Calculated values of maximum lasting d-shell moment and maximum instantaneous d-shell moment across crystals of space group R-3m

For 15 crystals of space group R-3m, the maximum lasting d-shell moment and maximum instantaneous d-shell moment were calculated with PBEsol+DMFT using w2dynamics 1.1.5 on the bands of Quantum ESPRESSO 7.5, and the results are collected in the table below. Structural relaxation was carried out separately, using PBEsol, before the properties were calculated. The calculations assume a paramagnet at 600 K. The mean atomic mass column is taken from the formula rather than from the calculations.

```
crystal     max. lasting moment of a d shell (μB)  max. instantaneous moment of a d shell (μB)  mean atomic mass (u)
Fe6SiSn                                      2.32                                        2.594                  60.2
Fe6SiPb                                      2.32                                        2.594                  71.3
InFe6Si                                      2.29                                        2.578                  59.7
Fe5Cu3                                       2.19                                        2.541                  58.7
In2Fe4Co                                     2.16                                        2.518                  73.1
Fe6Si                                        2.05                                        2.442                  51.9
VPbO2                                        1.94                                        2.156                  72.5
VSnO2                                        1.94                                        2.159                  50.4
Al2Fe4Co                                     1.85                                        2.346                  48.0
CoNi4Cu3O8                                   1.63                                        1.762                  38.3
Al2Co5                                       1.42                                        1.788                  49.8
Co5Cu3                                       1.04                                        1.651                  60.7
NiAu                                         0.44                                        1.016                 127.8
Ni5Cu3                                       0.32                                        1.017                  60.5
Al2Mo5                                       0.13                                        1.765                  76.2
```

Al2Co5 and Al2Mo5 have almost the same maximum instantaneous d-shell moment (1.788 μB and 1.765 μB) but clearly different values of maximum lasting d-shell moment (1.42 μB and 0.13 μB). Crystals with a larger maximum instantaneous d-shell moment generally have a larger maximum lasting d-shell moment as well, although the trend is not without exceptions. For Al2Mo5 and Co5Cu3 the pattern is reversed: Al2Mo5 has the larger maximum instantaneous d-shell moment (1.765 μB vs 1.651 μB) but the smaller maximum lasting d-shell moment (0.13 μB vs 1.04 μB). Averaged over the 7 crystals that contain iron, the maximum lasting d-shell moment is 2.17 μB. The remaining crystals average 1.11 μB.